### Mean nearest-neighbour distance, maximum atomic spin moment and work function for films with (110) faces

Calculated mean nearest-neighbour distance, maximum atomic spin moment and work function for 10 films with (110) faces are given in the table. The calculations used LDA as implemented in SIESTA 5.4.2.

```
crystal,crystal structure,film,mean nearest-neighbour distance (Å),max. spin moment of an atom (μB),work function (eV)
Mg3Ni2O5(110),–,"7 Å, Ni at the surface",2.0049,1.4,5.8
CoNiPd2(110),Pmmm,4.3 Å,2.4341,1.9,5.4
Fe2PdPt(110),Pmmm,8.7 Å,2.5681,2.9,5.2
Fe2RhRu(110),–,"8 Å, Rh at the surface",2.4786,2.9,4.9
CoNi(110),P4/mmm,10.3 Å,2.3623,1.8,4.9
AlFeRh2(110),–,"8 Å, Fe at the surface",2.4969,3.2,4.9
Fe2RuOs(110),–,"8 Å, Os at the surface",2.4967,2.6,4.8
MnPtSb(110),half-Heusler,4.4 Å,2.5111,3.9,4.6
FeNi(110),–,"9 Å, Fe at the surface",2.3944,2.9,4.5
MnNiSb(110),half-Heusler,4.1 Å,2.3660,3.8,4.4
```

The work function ranges from 4.4 eV for MnNiSb(110) to 5.8 eV for Mg3Ni2O5(110). The work function and the maximum atomic spin moment broadly move in opposite directions. Crystals with a larger work function mostly have a smaller maximum atomic spin moment. An exception is Fe2PdPt(110): its work function (5.2 eV) is larger than that of CoNi(110) (4.9 eV), yet its maximum atomic spin moment (2.9 μB) is larger than that of CoNi(110) (1.8 μB).